For 10 crystals of space group P3m1, the Poisson's ratio, minimum optical phonon frequency and elastic constant C33 below were calculated with PET-MAD-S 1.6 in UPET 0.3.1. The column for mean atomic mass is derived from the formula alone.

| crystal | Poisson's ratio | min. optical phonon at Γ (cm⁻¹) | C33 (GPa) | mean atomic mass (u) |
|---|---|---|---|---|
| Ca2SbCl | 0.3944 | 70 | 48.9 | 59 |
| Nb5MoAs3C3 | 0.2958 | 56 | 340.0 | 68 |
| SiSnPb | 0.3194 | 23 | 82.2 | 118 |
| Mg2Cd4Se3S3 | 0.3614 | 26 | 85.8 | 69 |
| TaV2Si3C6 | 0.2666 | 77 | 409.5 | 37 |
| Zn3Te2Se | 0.2811 | 43 | 97.5 | 88 |
| InCuSeS | 0.3624 | 37 | 116.7 | 72 |
| Hf2MoCN2 | 0.2798 | 81 | 359.3 | 82 |
| GaIn5SbAs5 | 0.2928 | 27 | 112.4 | 95 |
| AlGaIn4P6 | 0.2834 | 37 | 148.0 | 62 |

Where the Poisson's ratio is higher, the elastic constant C33 is mostly lower. Nb5MoAs3C3 runs against this: its Poisson's ratio is higher than that of Zn3Te2Se (0.2958 against 0.2811), but its elastic constant C33 is higher (340.0 GPa against 97.5 GPa). Another pair runs against the tendency: InCuSeS has the higher Poisson's ratio (0.3624, against 0.3194 for SiSnPb) but the higher elastic constant C33 (116.7 GPa, against 82.2 GPa). For Zn3Te2Se and Hf2MoCN2, the Poisson's ratio is close (0.2811, 0.2798), while the elastic constant C33 is not (97.5 GPa, 359.3 GPa). The elastic constant C33 is highest for TaV2Si3C6 (409.5 GPa) and lowest for Ca2SbCl (48.9 GPa). The 3 crystals that contain carbon have a mean elastic constant C33 of 369.6 GPa, the others one of 98.8 GPa.